# Volume per atom and density of elemental crystals

For 14 elemental crystals, the volume per atom and density were computed at the PBE+SOC level with VASP 6.6.1. The results are collected in the table.

<table>
<tr><th>crystal</th><th>structure</th><th>volume per atom (Å³)</th><th>density (g/cm³)</th></tr>
<tr><td>Ir</td><td>fcc</td><td>14.5</td><td>22.0</td></tr>
<tr><td>Re</td><td>fcc</td><td>15.0</td><td>20.6</td></tr>
<tr><td>Au</td><td>Pm-3m</td><td>20.5</td><td>15.9</td></tr>
<tr><td>Hf</td><td>hcp</td><td>22.4</td><td>13.2</td></tr>
<tr><td>Ru</td><td>bcc</td><td>14.2</td><td>11.8</td></tr>
<tr><td>Ag</td><td>fcc</td><td>17.7</td><td>10.1</td></tr>
<tr><td>Tm</td><td>fcc</td><td>34.3</td><td>8.2</td></tr>
<tr><td>Sn</td><td>I4_1/amd</td><td>28.4</td><td>6.9</td></tr>
<tr><td>Bi</td><td>diamond</td><td>50.1</td><td>6.9</td></tr>
<tr><td>Te</td><td>Pm-3m</td><td>33.0</td><td>6.4</td></tr>
<tr><td>Sc</td><td>bcc</td><td>24.9</td><td>3.0</td></tr>
<tr><td>Al</td><td>fcc</td><td>16.5</td><td>2.7</td></tr>
<tr><td>Sr</td><td>bcc</td><td>53.9</td><td>2.7</td></tr>
<tr><td>Cs</td><td>bcc</td><td>122.5</td><td>1.8</td></tr>
</table>

Of all entries, the volume per atom is largest for Cs (122.5 Å³) and smallest for Ru (14.2 Å³). Crystals with a larger volume per atom tend to have a lower density. An exception is formed by Tm and Al: the volume per atom of Tm (34.3 Å³) is larger than that of Al (16.5 Å³), yet its density (8.2 g/cm³) is higher than that of Al (2.7 g/cm³). Density is given by the mean atomic mass divided by the volume per atom. For Tm, the larger volume per atom is more than offset by a mean atomic mass of 168.9 u, against 27.0 u for Al, so Tm is denser than Al.